## Computed volume per atom, density and band gap of crystals that contain nitrogen

We run VASP with r2SCANh on 8 crystals that contain nitrogen and report their calculated volume per atom, density and band gap in the table.

\begin{tabular}{lrrr}
\hline
crystal & volume per atom (Å³) & density (g/cm³) & band gap (eV) \\
\hline
Al2PN (P3m1) & 14.858 & 2.8 & 0.490 \\
AlN (wurtzite) & 10.317 & 3.3 & 5.711 \\
Ga3As2N (I-4m2) & 18.222 & 5.7 & 0.379 \\
MgMoN2 (P6\_3/mmc) & 9.564 & 6.4 & 1.328 \\
CaHfN2 (R-3m) & 12.914 & 7.9 & 1.513 \\
SrHfN2 (R-3m) & 14.149 & 8.6 & 1.202 \\
MgWN2 (P6\_3/mmc) & 9.628 & 10.2 & 1.672 \\
HfZnN2 (R-3m) & 11.025 & 10.2 & 2.643 \\
\hline
\end{tabular}

Crystals with a larger band gap mostly have a smaller volume per atom. One exception involves HfZnN2 and MgMoN2. The band gap of HfZnN2 is larger (2.643 eV against 1.328 eV), but its volume per atom is larger (11.025 Å³ against 9.564 Å³).